Densities of states near the Fermi level of crystals of space group P3m1, computed values

For 7 crystals of space group P3m1, the densities of states near the Fermi level given here were obtained from LAK calculations carried out with VASP 6.6.1. The crystal structures used here had been relaxed beforehand with rev-vdW-DF2. The mean atomic mass needs no calculation of the crystal and is obtained from the formula alone.

```
crystal    mean atomic mass (u)  DOS within 0.2 eV of the Fermi level (states/eV per atom)
CdSiSbCl                  74.43                                                      0.512
GeSn4C3                   72.94                                                      0.209
AuGe2SbO5                 60.44                                                      0.313
Al2CuPbS5                 53.89                                                      0.527
InGe2SbO5                 51.31                                                      0.291
CdSiNCl                   47.49                                                      0.259
Al2CuGeS5                 38.94                                                      0.340
```

Of all the crystals in the table, Al2CuPbS5 shows the highest density of states near the Fermi level (0.527 states/eV per atom) and GeSn4C3 the lowest (0.209 states/eV per atom). Within this set, knowing the density of states near the Fermi level of a crystal says little about its mean atomic mass. For the 4 crystals that contain germanium, the mean density of states near the Fermi level comes to 0.288 states/eV per atom, and for the others to 0.433 states/eV per atom.